### Computed formation energy, density and mean nearest-neighbour distance of crystals that contain palladium

The table below lists the formation energy, density and mean nearest-neighbour distance of 14 crystals that contain palladium, all calculated with PET-OMAD-S in UPET.

| crystal | formation energy (eV/atom) | density (g/cm³) | mean nearest-neighbour distance (Å) |
|---|---|---|---|
| PdSe (P4_2/m) | -0.3273 | 7.91 | 2.431 |
| Pd2Pt2Si3Ge (Pm) | -0.6498 | 10.49 | 2.436 |
| Pd5Pt3Si4Ge4 (Cm) | -0.6023 | 10.31 | 2.453 |
| Pd4SiGe (P-6) | -0.6797 | 10.17 | 2.480 |
| PdGe (P2_13) | -0.4175 | 9.73 | 2.633 |
| MgPd3 (Cmmm) | -0.4431 | 9.57 | 2.717 |
| TaPd2 (I4/mmm) | -0.4764 | 14.07 | 2.722 |
| MgPd (CsCl type) | -0.6994 | 6.99 | 2.723 |
| NbPd2 (I4/mmm) | -0.4087 | 10.88 | 2.730 |
| Nb2Pd (P4/nmm) | -0.2281 | 9.74 | 2.731 |
| HfGaPd2 (Heusler) | -0.7539 | 12.02 | 2.745 |
| Au3Pd (I4/mmm) | -0.0806 | 17.81 | 2.835 |
| BaCaPd4Sb4 (I4/mmm) | -0.6246 | 7.72 | 2.845 |
| Cd7Pd (Pmm2) | -0.1163 | 9.61 | 2.914 |

The mean nearest-neighbour distance ranges from 2.431 Å for PdSe up to 2.914 Å for Cd7Pd. Set against each other, the formation energy and the mean nearest-neighbour distance of these crystals show no clear connection.

Bear in mind that such calculations cannot tell us whether each of these crystals can be made, and some exist only on paper.